Point defects in crystals that contain gallium: outward shift of the neighbours and defect formation energy

Using PBEsol as implemented in VASP 6.6.1, the outward shift of the neighbours and defect formation energy were calculated for 9 point defects in crystals that contain gallium. The results are shown below.

```
crystal     crystal structure                                                       defect  mean outward shift of neighbours (Å)  defect formation energy (eV)
Ga5Sb2As3                  Cm            Sb-on-As antisite (site 1 of 3), cell of 30 atoms                                 0.135                          0.42
AlGa5As3P3               Pmm2             Ga-on-P antisite (site 1 of 3), cell of 24 atoms                                 0.074                          2.27
AlGaIn2As4               Pmm2  In-on-As antisite (next to 2 Al and 2 Ga), cell of 32 atoms                                 0.143                          2.54
VGaHg4O8                 F222                   Hg vacancy (site 1 of 2), cell of 27 atoms                                 0.054                          3.08
Al2Ga4SbP5                 Cm                    P vacancy (site 4 of 5), cell of 23 atoms                                -0.103                          2.84
GaIn2SbP2                P3m1   Sb-on-Ga antisite (next to 1 P and 3 Sb), cell of 36 atoms                                 0.345                          2.10
AlGa2InSe6                 R3                   Ga vacancy (site 2 of 2), cell of 29 atoms                                -0.082                          3.50
Ta4GaSe8                F-43m                   Se vacancy (3-fold site), cell of 25 atoms                                -0.162                          3.41
Y2GaN3                   P3m1             Y-on-Ga antisite (site 2 of 2), cell of 36 atoms                                 0.217                         -3.71
```

Crystals with a higher defect formation energy mostly have a smaller outward shift of the neighbours. A case that runs against it is the In-on-As antisite in AlGaIn2As4, whose defect formation energy of 2.54 eV exceeds the 0.42 eV of the Sb-on-As antisite in Ga5Sb2As3, while its outward shift of the neighbours of 0.143 Å is larger than the value for the Sb-on-As antisite in Ga5Sb2As3, 0.135 Å.

Each defect is neutral, and its energy is taken relative to the pure elements with which atoms are exchanged.